We calculated the surface energy and mean nearest-neighbour distance for 7 films with (001) faces with CHGNet 0.3.0 in the chgnet package, and the results are listed below.

```json
[
  {"crystal": "GaP(001)", "crystal structure": "rock salt", "film": "5.1 Å", "surface energy (J/m²)": 0.052, "mean nearest-neighbour distance (Å)": 2.4559},
  {"crystal": "NaMoF6(001)", "crystal structure": "Fm-3m", "film": "12.5 Å", "surface energy (J/m²)": 0.094, "mean nearest-neighbour distance (Å)": 1.9576},
  {"crystal": "HfTe2(001)", "crystal structure": "Fd-3m", "film": "11.3 Å", "surface energy (J/m²)": 0.129, "mean nearest-neighbour distance (Å)": 2.8355},
  {"crystal": "Au(001)", "crystal structure": "fcc", "film": "10.4 Å", "surface energy (J/m²)": 0.425, "mean nearest-neighbour distance (Å)": 2.8836},
  {"crystal": "TaC(001)", "crystal structure": "rock salt", "film": "8.9 Å", "surface energy (J/m²)": 0.644, "mean nearest-neighbour distance (Å)": 2.1854},
  {"crystal": "SiO2(001)", "crystal structure": "P4_12_12", "film": "12.4 Å", "surface energy (J/m²)": 1.856, "mean nearest-neighbour distance (Å)": 1.6029},
  {"crystal": "Ni(001)", "crystal structure": "fcc", "film": "10.4 Å", "surface energy (J/m²)": 1.953, "mean nearest-neighbour distance (Å)": 2.4603}
]
```

Of all the crystals in the table, Ni(001) has the highest surface energy, 1.953 J/m², and GaP(001) has the lowest, 0.052 J/m². Knowing the surface energy of a crystal here does not tell you much about its mean nearest-neighbour distance.